Computed lattice parameter a and density in crystals of space group F-43m that contain iodine

For this exercise I calculated the lattice parameter a and density of 7 crystals of space group F-43m that contain iodine with PBEsol, running GPAW 26.7.0, and collected the results in the table below. Only the mean atomic mass is not a calculated result here. The formula determines it.

```
crystal,a (Å),mean atomic mass (u),density (g/cm³)
CsRbGeI6,11.2479,117,4.912
RbNaPtI6,11.0499,118,5.243
RbKPtI6,11.1111,120,5.235
CsRbSnI6,11.5113,122,4.784
CsRbHfI6,11.4870,129,5.076
CsRbPtI6,11.2236,131,5.520
RbTlPtI6,10.9984,138,6.223
```

The lattice parameter a ranges from 10.9984 Å for RbTlPtI6 up to 11.5113 Å for CsRbSnI6. On the whole, lattice parameter a falls as density rises in this table, though not in every case. Among the exceptions I count CsRbHfI6 and CsRbGeI6. Here the crystal with the higher density, CsRbHfI6 (5.076 g/cm³ against 4.912 g/cm³), has the larger lattice parameter a (11.4870 Å against 11.2479 Å). Averaged over the 4 crystals that contain platinum, the lattice parameter a is 11.0957 Å, against 11.4154 Å for the rest.